Calculations with r2SCAN+D3(BJ), run in VASP, supplied the maximum atomic spin moment and gap between filled and empty levels of the 13 point defects in crystals that contain nitrogen collected in the table below. Before these calculations, the crystal structures had been relaxed with a different method, r2SCAN.

| crystal | crystal structure | defect | max. spin moment of an atom (μB) | gap between filled and empty levels (eV) |
|---|---|---|---|---|
| Mg2SiSnN4 | Pc | N vacancy (site 1 of 4), cell of 31 atoms | 0.1 | 0.640 |
| Al5GaN6 | P31m | N vacancy (site 1 of 3), cell of 35 atoms | 0.2 | 0.315 |
| LiH2N | I-4 | N vacancy, cell of 31 atoms | 0.1 | 0.812 |
| Si3Sn3N8 | Pm | Al-doped, cell of 28 atoms | 0.1 | 0.000 |
| Sn3N4 | Fd-3m | In-doped, cell of 28 atoms | 0.1 | 0.000 |
| Si5GeN8 | R-3m | C-doped, cell of 28 atoms | 0.3 | 0.000 |
| SiGe3Sn2N8 | R3m | Ge vacancy, cell of 27 atoms | 0.6 | 0.000 |
| BN | zinc blende | Hg-doped, cell of 54 atoms | 0.2 | 0.000 |
| Si3Ge2SnN8 | C2 | Si vacancy (site 2 of 2), cell of 27 atoms | 0.6 | 0.493 |
| Li4HN | I4_1/a | C-doped, cell of 24 atoms | 0.4 | 0.491 |
| Ge2SiN4 | I-42d | N interstitial, cell of 29 atoms | 0.4 | 0.851 |
| Si3N4 | I-43d | Si vacancy, cell of 27 atoms | 0.5 | 0.504 |
| Al3P2N | P3m1 | Ge-doped, cell of 24 atoms | 0.3 | 0.313 |

In this set of crystals, the maximum atomic spin moment does not appear to depend in any clear way on the gap between filled and empty levels.